## Calculated formation energy, elastic constant C13 and elastic constant C44 of crystals of four elements

Collected here are the formation energy, elastic constant C13 and elastic constant C44 of 10 crystals of four elements, as obtained from PET-MAD-S 1.6 calculations in UPET 0.3.1.

| crystal | structure | formation energy (eV/atom) | C13 (GPa) | C44 (GPa) |
|---|---|---|---|---|
| Y3Ag3SiPb2 | P-62m | −0.53 | 52.65 | 51.04 |
| Al4SbAsP2 | R3m | −0.53 | 35.15 | 34.82 |
| Mg2Cd2HgS5 | R3m | −1.04 | 41.27 | 14.73 |
| YSc2InAs4 | I4/mmm | −1.19 | 36.08 | 30.80 |
| ZrMoCN | R3m | −0.85 | 182.15 | 145.61 |
| Al3Ga2InP6 | P31m | −0.59 | 35.10 | 36.92 |
| Y2Sc2Al3N7 | R-3m | −1.66 | 74.12 | 139.51 |
| ZrTa4W3C8 | R3m | −0.41 | 195.54 | 192.17 |
| AlGa4BN6 | P3m1 | −0.75 | 99.70 | 97.51 |
| Ga4CdSb4Se | R3m | −0.33 | 25.63 | 22.94 |

Of all the entries, Ga4CdSb4Se reaches the highest formation energy and Y2Sc2Al3N7 the lowest formation energy, at −0.33 eV/atom and −1.66 eV/atom respectively. Within this set, the formation energy and the elastic constant C13 do not follow each other in any clear way.